Density, formation energy and volume per atom of crystals of space group P4/mmm

The table lists density, formation energy and volume per atom for 14 crystals of space group P4/mmm, calculated with MACE-MPA-0 in MACE 0.3.16.

```
crystal     density (g/cm³)  formation energy (eV/atom)  volume per atom (Å³)
TaAlPt2              16.281                     -0.8140                15.251
MgIn2GeO6             6.192                     -1.4436                11.331
ScCr2CuS4             4.174                     -0.5305                16.944
SrCdO2                6.185                     -1.9807                15.574
Mg2SO                 2.894                     -1.6864                13.866
Hf5TiN6              12.453                     -1.8034                11.383
Ba2CaTa3O9            8.076                     -2.9694                13.729
Ba2TiRuO6             6.487                     -2.5464                13.300
Ti5Ni3                5.954                     -0.3014                14.483
Ti2NbPbO6             6.811                     -2.2004                11.991
SrSi2PbO6             7.173                     -2.3798                10.347
InTlBi2               9.845                      0.0279                31.085
Tl2BrCl               6.864                     -1.0197                31.697
InPb2SbO6             8.622                     -1.3982                14.387
```

Crystals with a larger volume per atom mostly have a higher formation energy as well. An exception appears with Ba2CaTa3O9 (volume per atom 13.729 Å³, formation energy -2.9694 eV/atom) and MgIn2GeO6 (volume per atom 11.331 Å³, formation energy -1.4436 eV/atom): the crystal with the larger volume per atom, Ba2CaTa3O9, has the lower formation energy. The 8 crystals that contain oxygen have a mean volume per atom of 13.066 Å³. The others average 20.140 Å³.